We calculated the formation energies of 12 crystals that contain nitrogen with PBE, using GPAW 26.7.0, and collect the results here. The mean atomic mass is not a result of the calculations. It follows directly from the formula.

```json
[
  {"crystal": "ScAlN2", "structure": "Pmmn", "mean atomic mass (u)": 25.0, "formation energy (eV/atom)": -1.46},
  {"crystal": "Y2Sc3In3N8", "structure": "Cmm2", "mean atomic mass (u)": 48.1, "formation energy (eV/atom)": -0.98},
  {"crystal": "ZnSnN2", "structure": "R3m", "mean atomic mass (u)": 53.0, "formation energy (eV/atom)": 0.16},
  {"crystal": "ScCu2IN2", "structure": "I-4m2", "mean atomic mass (u)": 54.5, "formation energy (eV/atom)": -0.25},
  {"crystal": "ScSn3N4", "structure": "Pm-3m", "mean atomic mass (u)": 57.1, "formation energy (eV/atom)": 0.08},
  {"crystal": "TiTa2Nb2N5", "structure": "C2/m", "mean atomic mass (u)": 66.6, "formation energy (eV/atom)": -1.12},
  {"crystal": "Zr2Hf2NbN5", "structure": "C2/m", "mean atomic mass (u)": 70.2, "formation energy (eV/atom)": -1.59},
  {"crystal": "HfTiTa2N4", "structure": "Pmm2", "mean atomic mass (u)": 80.5, "formation energy (eV/atom)": -1.34},
  {"crystal": "Zr2Hf5N7", "structure": "C2/m", "mean atomic mass (u)": 83.8, "formation energy (eV/atom)": -1.71},
  {"crystal": "W5MoN6", "structure": "Pmm2", "mean atomic mass (u)": 91.6, "formation energy (eV/atom)": -0.14},
  {"crystal": "HgSn2N2", "structure": "P4mm", "mean atomic mass (u)": 93.2, "formation energy (eV/atom)": 0.70},
  {"crystal": "Hf3Ta2WN6", "structure": "P-6", "mean atomic mass (u)": 97.1, "formation energy (eV/atom)": -1.15}
]
```

In this table there is no clear relation between the mean atomic mass and the formation energy. Of all the crystals listed, HgSn2N2 has the highest formation energy (0.70 eV/atom) and Zr2Hf5N7 the lowest (−1.71 eV/atom).